## Density and volume per atom of crystals of space group Fm-3m that contain sulfur

Below are 11 crystals of space group Fm-3m that contain sulfur. The columns give their density and volume per atom. These values come from PBEsol calculations in VASP 6.6.1. The mean atomic mass is not a calculated result. It follows from the formula.

```
crystal,mean atomic mass (u),density (g/cm³),volume per atom (Å³)
Co9S8,46.3,5.8,13.19
Na6S2ClO8F,21.4,2.5,14.18
La2TiMnS6,57.3,4.9,19.37
La2TiCuS6,58.2,4.9,19.70
La2TiGaS6,58.8,4.8,20.39
ScPb2PS6,68.3,5.5,20.48
YPb2PS6,72.7,5.6,21.67
NaSr2OsS6,58.1,4.4,22.08
WPb3S6,99.8,6.6,24.95
ScPb2BiS6,86.1,5.7,24.99
Ba2TaBiS6,85.7,5.5,26.03
```

The volume per atom mostly grows with the mean atomic mass. A few crystals may break this pattern. An exception: La2TiGaS6 has a mean atomic mass of 58.8 u, above the 58.1 u of NaSr2OsS6. Its volume per atom, 20.39 Å³, is smaller than the 22.08 Å³ of NaSr2OsS6. Ba2TaBiS6 has the largest volume per atom in the table, at 26.03 Å³. Co9S8 has the smallest, at 13.19 Å³.